Calculated shear modulus and longitudinal speed of sound for crystals that contain zirconium

The table lists shear modulus and longitudinal speed of sound for 16 crystals that contain zirconium. All values were calculated at the rigid-ion Morse level with LAMMPS.

| crystal | shear modulus (GPa) | longitudinal speed of sound (km/s) |
|---|---|---|
| BaSr2Zr2SnO9 (Cmmm) | 97.6 | 7.15 |
| CaZrO3 (Cm) | 36.5 | 5.92 |
| Mg4ZrGeO8 (C2/m) | 64.7 | 7.62 |
| BaSr2Zr3O9 (P4/mmm) | 101.4 | 7.54 |
| BaSrZrO4 (Cmcm) | 57.4 | 5.91 |
| Ca2ZrSnO6 (Pmm2) | 75.3 | 7.30 |
| Sr3ZrTi2O9 (P-3m1) | 92.4 | 7.56 |
| Zr2TiSi3O12 (P2) | 16.0 | 4.57 |
| SrZrO3 (P4/mbm) | 98.9 | 7.44 |
| Ba2SrZr3O9 (Cmmm) | 102.5 | 7.34 |
| Sr2ZrTiO6 (P4/mbm) | 97.4 | 7.51 |
| Zr3GeO8 (P2/m) | 119.5 | 8.81 |
| Zr2TiSiO8 (I-4m2) | 83.2 | 8.63 |
| Zr2TiSiO8 (Cmm2) | 131.2 | 9.44 |
| BaCaZr2O6 (Cmcm) | 92.0 | 7.30 |
| ZrGeO4 (P-42_1m) | 140.2 | 8.91 |

Of all entries, ZrGeO4 has the highest shear modulus, 140.2 GPa. Zr2TiSi3O12 has the lowest one, 16.0 GPa. In this table, shear modulus and longitudinal speed of sound tend to rise together. The tendency does not hold for BaSr2Zr2SnO9 compared with Mg4ZrGeO8. BaSr2Zr2SnO9 has the higher shear modulus, 97.6 GPa against 64.7 GPa. Its longitudinal speed of sound of 7.15 km/s is still lower than the 7.62 km/s of Mg4ZrGeO8. Likewise, Ba2SrZr3O9 and Zr2TiSiO8 (I-4m2) do not follow the tendency. The shear modulus is higher for Ba2SrZr3O9 (102.5 GPa) than for Zr2TiSiO8 (I-4m2) (83.2 GPa). The longitudinal speed of sound of Ba2SrZr3O9 is nonetheless lower (7.34 km/s vs. 8.63 km/s).